# Calculated elastic constant C33, formation energy and transverse speed of sound for crystals of space group R-3m

This table gives the elastic constant C33, formation energy and transverse speed of sound of 9 crystals of space group R-3m. The values are results of calculations with r2SCAN in the unnamed plane-wave code.

<table>
<tr><th>crystal</th><th>C33 (GPa)</th><th>formation energy (eV/atom)</th><th>transverse speed of sound (km/s)</th></tr>
<tr><td>SrSi2</td><td>140.5</td><td>-0.372</td><td>3.78</td></tr>
<tr><td>Pt4GeTe5</td><td>135.7</td><td>-0.162</td><td>1.97</td></tr>
<tr><td>Cu4GeTe5</td><td>105.8</td><td>0.032</td><td>2.05</td></tr>
<tr><td>Sn2SeS3</td><td>94.7</td><td>-0.488</td><td>2.46</td></tr>
<tr><td>MgSn2P2</td><td>75.0</td><td>-0.251</td><td>2.59</td></tr>
<tr><td>GeSn4Te5</td><td>72.7</td><td>-0.204</td><td>2.28</td></tr>
<tr><td>MgSn2As2</td><td>71.3</td><td>-0.267</td><td>2.31</td></tr>
<tr><td>MgSn2Sb2</td><td>62.1</td><td>-0.113</td><td>2.07</td></tr>
<tr><td>MgSn2Bi2</td><td>54.5</td><td>0.007</td><td>1.71</td></tr>
</table>

Of all entries, SrSi2 has the highest transverse speed of sound (3.78 km/s). At the other end stands MgSn2Bi2, with 1.71 km/s. The transverse speed of sound and the formation energy tend to move in opposite directions. Where the transverse speed of sound is higher, the formation energy is mostly lower. SrSi2 is an exception. Its transverse speed of sound is higher than that of Sn2SeS3 (3.78 km/s against 2.46 km/s). Yet its formation energy, -0.372 eV/atom, is higher than that of Sn2SeS3, -0.488 eV/atom. A single element changes in the series MgSn2P2 2.59 km/s, MgSn2As2 2.31 km/s, MgSn2Sb2 2.07 km/s, MgSn2Bi2 1.71 km/s, each time to the one below it. The transverse speed of sound goes down each time.